Computed formation energy and band gap for crystals of space group P1 that contain phosphorus

We calculated the formation energy and band gap of 10 crystals of space group P1 that contain phosphorus with PBEsol, using Quantum ESPRESSO, and collected the results in the table below. No calculation was needed for the mean atomic mass. It is fixed by each formula.

```json
[
  {"crystal": "In12BiSb2As3P6", "formation energy (eV/atom)": -0.115, "band gap (eV)": 0.00, "mean atomic mass (u)": 93.4},
  {"crystal": "Ga2In4Sb3AsP2", "formation energy (eV/atom)": -0.145, "band gap (eV)": 0.00, "mean atomic mass (u)": 91.7},
  {"crystal": "AlGa2InSb3P", "formation energy (eV/atom)": -0.117, "band gap (eV)": 0.00, "mean atomic mass (u)": 84.7},
  {"crystal": "Ga12BiSb2As3P6", "formation energy (eV/atom)": -0.238, "band gap (eV)": 0.00, "mean atomic mass (u)": 70.8},
  {"crystal": "Al3GaIn4As4P4", "formation energy (eV/atom)": -0.320, "band gap (eV)": 0.90, "mean atomic mass (u)": 64.6},
  {"crystal": "Ga5InAs2P4", "formation energy (eV/atom)": -0.330, "band gap (eV)": 0.89, "mean atomic mass (u)": 61.4},
  {"crystal": "Al3Ga2InAs4P2", "formation energy (eV/atom)": -0.364, "band gap (eV)": 0.88, "mean atomic mass (u)": 58.1},
  {"crystal": "Al2Ga4As3P3", "formation energy (eV/atom)": -0.394, "band gap (eV)": 1.22, "mean atomic mass (u)": 54.2},
  {"crystal": "Al12BiSb2As3P6", "formation energy (eV/atom)": -0.351, "band gap (eV)": 0.51, "mean atomic mass (u)": 49.5},
  {"crystal": "GaInP2N4O2", "formation energy (eV/atom)": -0.778, "band gap (eV)": 3.05, "mean atomic mass (u)": 33.5}
]
```

The formation energy mostly goes down as the band gap goes up. Al3GaIn4As4P4 and Al3Ga2InAs4P2 run the other way. The band gap of Al3GaIn4As4P4, at 0.90 eV, is larger than the 0.88 eV of Al3Ga2InAs4P2, yet the formation energy of Al3GaIn4As4P4 is higher, at -0.320 eV/atom against -0.364 eV/atom. Crystals that contain antimony (5 of them) average 0.10 eV in band gap, against 1.39 eV for the remainder.